**Selected crystals that contain niobium and their calculated minimum direct gaps**

For 6 crystals that contain niobium, the minimum direct gaps given here were obtained from calculations with mBJ, performed in VASP 6.6.1. The crystal structures used in these calculations had previously been relaxed with r2SCAN. The column for mean atomic mass is derived from the composition of each crystal rather than from the calculations.

| crystal | minimum direct gap (eV) | mean atomic mass (u) |
|---|---|---|
| NbPb2BiO6 (I4/m) | 2.44 | 81.2 |
| Sr2NbInO6 (Fm-3m) | 4.52 | 47.9 |
| Sr2NbBiO6 (I4/m) | 2.69 | 57.3 |
| Ba2ScNbS6 (Fm-3m) | 0.55 | 60.5 |
| YNbO4 (P2_1/c) | 2.94 | 41.0 |
| NbN (I4_1md) | 0.87 | 53.5 |

The mean atomic mass and the minimum direct gap vary largely in opposite directions: a higher mean atomic mass usually coincides with a smaller minimum direct gap. One deviation concerns NbPb2BiO6 and Ba2ScNbS6. The mean atomic mass is higher for NbPb2BiO6, at 81.2 u against 60.5 u, but the minimum direct gap of NbPb2BiO6, 2.44 eV, is larger than that of Ba2ScNbS6, 0.55 eV. The values of the minimum direct gap span the interval between 0.55 eV, found for Ba2ScNbS6, and 4.52 eV, found for Sr2NbInO6.

It should be recognized that such calculations cannot determine whether every crystal listed can actually be prepared. Several are known only from theory.